Using PBE in the unnamed code, we calculated the density and volume per atom of 10 crystals of space group P6_3/mmc that contain fluorine, and the results are listed below. Unlike the other columns, the mean atomic mass comes straight from the formula rather than from the calculations.

| crystal | mean atomic mass (u) | density (g/cm³) | volume per atom (Å³) |
|---|---|---|---|
| NaF | 20.99 | 2.7 | 13.09 |
| SiF | 23.54 | 2.8 | 14.11 |
| KMgF3 | 24.08 | 2.5 | 15.80 |
| AlClF2 | 25.11 | 1.7 | 25.23 |
| Si3F | 25.81 | 3.0 | 14.21 |
| KF | 29.05 | 2.0 | 24.06 |
| Zn3F | 53.78 | 5.6 | 16.06 |
| BaPdF3 | 60.15 | 5.7 | 17.65 |
| YPbF3 | 70.62 | 6.2 | 18.98 |
| Ta3F | 140.46 | 13.6 | 17.09 |

On the whole, mean atomic mass and density go together here: where the mean atomic mass is higher, the density is usually higher too. Exceptions exist. Take AlClF2: its mean atomic mass, 25.11 u, is higher than that of NaF, 20.99 u. Yet its density, 1.7 g/cm³, is lower than that of NaF, 2.7 g/cm³. AlClF2 is the less dense of the two even though its atoms are heavier. The reason is space: each atom takes up 25.23 Å³, against 13.09 Å³ in NaF. Since density is mean atomic mass over volume per atom, the extra room more than cancels the extra mass. At the top end of the density range sits Ta3F with 13.6 g/cm³, and at the bottom end sits AlClF2 with 1.7 g/cm³. Volumes from PBE tend to be a little larger than measured ones, which makes the densities slightly low.